The following table collects calculated maximum shift of a host atom, outward shift of the neighbours and defect formation energy for 14 bismuth vacancies. We obtain them with PET-MAD-S 1.6 in UPET.

| crystal | crystal structure | defect | max. shift of a host atom (Å) | mean outward shift of neighbours (Å) | defect formation energy (eV) |
|---|---|---|---|---|---|
| CuBiTeO | P4/nmm | Bi vacancy, cell of 31 atoms | 0.2 | 0.22 | 0.189 |
| SrAgBiSe3 | P2_1/m | Bi vacancy, cell of 23 atoms | 0.4 | 0.11 | 3.362 |
| PdBi | NiAs type | Bi vacancy, cell of 31 atoms | 0.1 | 0.06 | 1.161 |
| BiSbSe3 | – | Bi vacancy, sheet, cell of 34 atoms | 0.2 | 0.04 | 2.251 |
| TlBi2 | P6/mmm | Bi vacancy, cell of 35 atoms | 0.2 | 0.02 | 0.277 |
| RbBiTe2 | P6_3/mmc | Bi vacancy, cell of 31 atoms | 0.1 | −0.01 | 3.325 |
| BiSbTe2Se | – | Bi vacancy, sheet, cell of 34 atoms | 0.2 | −0.02 | 2.151 |
| Ga2InBi3 | P3m1 | Bi vacancy (next to 4 Ga), cell of 23 atoms | 0.9 | −0.02 | 2.439 |
| La2BiO2 | I4/mmm | Bi vacancy, cell of 24 atoms | 0.3 | −0.04 | 0.873 |
| Sc2GaBi3 | P-6m2 | Bi vacancy (7-fold site), cell of 23 atoms | 0.4 | −0.06 | 0.975 |
| Au2Bi | cubic Laves | Bi vacancy, cell of 23 atoms | 0.2 | −0.07 | 0.723 |
| Nb3Bi | Pm-3n | Bi vacancy, cell of 31 atoms | 0.1 | −0.07 | 3.645 |
| SrRuBi2 | I4/mmm | Bi vacancy (8-fold site), cell of 31 atoms | 1.2 | −0.15 | 0.884 |
| Al2BiSb | P-4m2 | Bi vacancy, cell of 31 atoms | 0.8 | −0.53 | 3.176 |

The outward shift of the neighbours does not follow the defect formation energy in any clear way here.